Calculated densities of states near the Fermi level of crystals of four elements

Calculations with LAK in VASP gave the densities of states near the Fermi level of 10 crystals of four elements. These values are collected in the table. The geometries were not relaxed in these runs. They had been relaxed with r2SCAN before. The mean atomic mass was worked out from the formula. The calculations did not produce it.

| crystal | mean atomic mass (u) | DOS within 0.2 eV of the Fermi level (states/eV per atom) |
|---|---|---|
| KYNb2O6 (I-42m) | 41.0 | 0.393 |
| Zr2TiNbSi4 (Pm) | 54.4 | 0.410 |
| YTi2S4I (P4/mmm) | 55.0 | 0.546 |
| HfNb2VC4 (R3m) | 57.9 | 0.389 |
| ScZrInC (P-6m2) | 65.8 | 0.524 |
| Al2FeCo4W (R-3m) | 66.2 | 0.294 |
| ZrWSiC (R3m) | 78.8 | 0.224 |
| ZrHfSiGe (Pm) | 92.6 | 0.286 |
| In2NiAgAu (P3m1) | 118.6 | 0.449 |
| Ta3Nb3AlPt (R3) | 130.5 | 1.086 |

Sorting by the density of states near the Fermi level does not sort the mean atomic mass in any clear way. For Ta3Nb3AlPt, the density of states near the Fermi level is 1.086 states/eV per atom. No other crystal here reaches that. At the other end stands ZrWSiC, with 0.224 states/eV per atom. Averaged over the 3 crystals that contain silicon, the density of states near the Fermi level is 0.307 states/eV per atom. Averaged over the others, it is 0.526 states/eV per atom.